### Table of minimum direct gaps for crystals of four elements

For 18 crystals of four elements, the minimum direct gaps given here come from BLYP calculations run in VASP. The geometries were relaxed with PBEsol prior to these calculations. Values of mean atomic mass come from the chemical formula rather than from the calculations.

<table>
<tr><th>crystal</th><th>structure</th><th>mean atomic mass (u)</th><th>minimum direct gap (eV)</th></tr>
<tr><td>Zn2Al3GaO8</td><td>R-3m</td><td>29</td><td>3.825</td></tr>
<tr><td>ZrHfSi2O8</td><td>Pmm2</td><td>38</td><td>3.289</td></tr>
<tr><td>Sr2TiGeO6</td><td>P-3m1</td><td>39</td><td>2.439</td></tr>
<tr><td>ZrHfTi2O8</td><td>Pmm2</td><td>41</td><td>2.416</td></tr>
<tr><td>ScGa2InN4</td><td>P3m1</td><td>44</td><td>1.255</td></tr>
<tr><td>LuScZr2O7</td><td>Imma</td><td>47</td><td>2.203</td></tr>
<tr><td>NaLiAl2Se4</td><td>C222_1</td><td>50</td><td>2.686</td></tr>
<tr><td>Ba2ZrTiO6</td><td>P4mm</td><td>51</td><td>2.529</td></tr>
<tr><td>Ba2ZrSnO6</td><td>P4/mmm</td><td>58</td><td>3.742</td></tr>
<tr><td>Ba2ZrPbO6</td><td>P4/mmm</td><td>67</td><td>1.900</td></tr>
<tr><td>ZrSnPb2O6</td><td>Pmm2</td><td>72</td><td>2.917</td></tr>
<tr><td>K2ScTlBr6</td><td>Fm-3m</td><td>81</td><td>2.693</td></tr>
<tr><td>Ba8P4H2O</td><td>I4/mmm</td><td>83</td><td>0.658</td></tr>
<tr><td>LaAgSeO</td><td>I4_1md</td><td>85</td><td>1.351</td></tr>
<tr><td>K2TlSbBr6</td><td>Fm-3m</td><td>88</td><td>0.839</td></tr>
<tr><td>TiZnGaIr</td><td>F-43m</td><td>94</td><td>0.520</td></tr>
<tr><td>Ba8As4H2O</td><td>I4/mmm</td><td>94</td><td>0.652</td></tr>
<tr><td>Ba8Sb4H2O</td><td>I4/mmm</td><td>107</td><td>0.616</td></tr>
</table>

Zn2Al3GaO8 has the largest minimum direct gap in the table (3.825 eV), and TiZnGaIr has the smallest minimum direct gap (0.520 eV). As a rule, though not strictly, the mean atomic mass falls as the minimum direct gap rises in this table. The tendency does not hold for K2ScTlBr6 and ScGa2InN4. With a larger minimum direct gap (2.693 eV against 1.255 eV), K2ScTlBr6 still has a higher mean atomic mass (81 u against 44 u). The comparison of Ba2ZrSnO6 with Sr2TiGeO6 gives one more exception. Although Ba2ZrSnO6 has the larger minimum direct gap of the two, 3.742 eV against 2.439 eV, its mean atomic mass of 58 u is higher than the 39 u found for Sr2TiGeO6.